### Computed density, bulk modulus and volume per atom for crystals that contain lanthanum

Calculations with PBE in CP2K 2026.2 yield the density, bulk modulus and volume per atom of the 6 crystals that contain lanthanum in the table.

```
crystal              density (g/cm³)  bulk modulus (GPa)  volume per atom (Å³)
LaPd3 (Cu3Au type)             9.883                 108                 19.24
LaAgBiSb (P4/nmm)              8.479                  58                 28.27
LaZn2 (cubic Laves)            6.881                  55                 21.69
LaLuF6 (P2/m)                  5.412                  67                 16.41
LaYSi2O7 (C2)                  4.258                 124                 14.04
LaYAl6 (P-6m2)                 3.832                  67                 21.11
```

A larger volume per atom mostly goes with a lower bulk modulus. The tendency does not hold for LaPd3 and LaLuF6: the volume per atom of LaPd3 is larger (19.24 Å³ against 16.41 Å³), but its bulk modulus, 108 GPa, is higher than that of LaLuF6, 67 GPa. Of the crystals listed, LaAgBiSb has the largest volume per atom, at 28.27 Å³, and LaYSi2O7 the smallest volume per atom, at 14.04 Å³. Densities calculated with PBE are usually slightly too low, since the volumes are slightly larger than measured.